# Computed estimated Vickers hardness and elastic constant C44 for a set of crystals of space group P-4m2 that contain antimony

The table lists the estimated Vickers hardness and elastic constant C44 of 9 crystals of space group P-4m2 that contain antimony, calculated with r2SCAN in VASP.

| crystal | estimated Vickers hardness (GPa) | C44 (GPa) |
|---|---|---|
| InAlSb2 | 4 | 35 |
| Al2SbAs | 6 | 48 |
| Al2GaInSb4 | 4 | 37 |
| GaBSb2 | 8 | 60 |
| In4Sb3P | 4 | 31 |
| B2SbAs | 16 | 126 |
| In4Sb3As | 4 | 30 |
| In2SbAs | 4 | 32 |
| AlGaIn2Sb4 | 4 | 35 |

The highest elastic constant C44 in the table belongs to B2SbAs (126 GPa), the lowest to In4Sb3As (30 GPa). Crystals with a higher elastic constant C44 mostly have a higher estimated Vickers hardness as well. For the 6 crystals that contain indium, the mean elastic constant C44 is 33 GPa, against 78 GPa for the others.